The mean nearest-neighbour distance, work function and density of states near the Fermi level given here for 10 films with (001) faces come from PBEsol calculations in SIESTA 5.4.2.

\begin{tabular}{lrrrrr}
\hline
crystal & crystal structure & film & mean nearest-neighbour distance (Å) & work function (eV) & DOS within 0.2 eV of the Fermi level (states/eV per atom) \\
\hline
La3ZrSi4(001) & – & 12 Å, Zr at the surface & 2.7522 & 3.425 & 1.021 \\
RuO2(001) & rutile & 9.4 Å & 1.8923 & 4.242 & 0.430 \\
SrLa3Si4(001) & – & 12 Å, Sr at the surface & 2.7627 & 2.328 & 0.827 \\
BaNi2As2(001) & C2/m & 7.8 Å & 2.4864 & 4.015 & 0.759 \\
Ti2PtRu2Si(001) & – & 7 Å, Pt at the surface & 2.4540 & 3.932 & 0.764 \\
Li9Al4(001) & C2/m & 15.5 Å & 2.7033 & 2.392 & 0.274 \\
FeCoNiO3(001) & – & 13 Å, Co at the surface & 2.0615 & 3.885 & 1.262 \\
LaY2Te3(001) & – & 10 Å, Y at the surface & 3.0637 & 2.960 & 0.540 \\
Ti(001) & fcc & 8.1 Å & 2.7427 & 3.422 & 1.806 \\
TiCu(001) & P4/nmm & 11.8 Å & 2.5498 & 3.372 & 1.096 \\
\hline
\end{tabular}

The mean nearest-neighbour distance is largest for LaY2Te3(001) and smallest for RuO2(001), at 3.0637 Å and 1.8923 Å. The mean nearest-neighbour distance mostly falls as the work function rises, being smaller in crystals whose work function is larger. The tendency fails for La3ZrSi4(001) compared with Li9Al4(001): work function 3.425 eV against 2.392 eV, yet mean nearest-neighbour distance 2.7522 Å against 2.7033 Å, so its mean nearest-neighbour distance is larger despite its larger work function.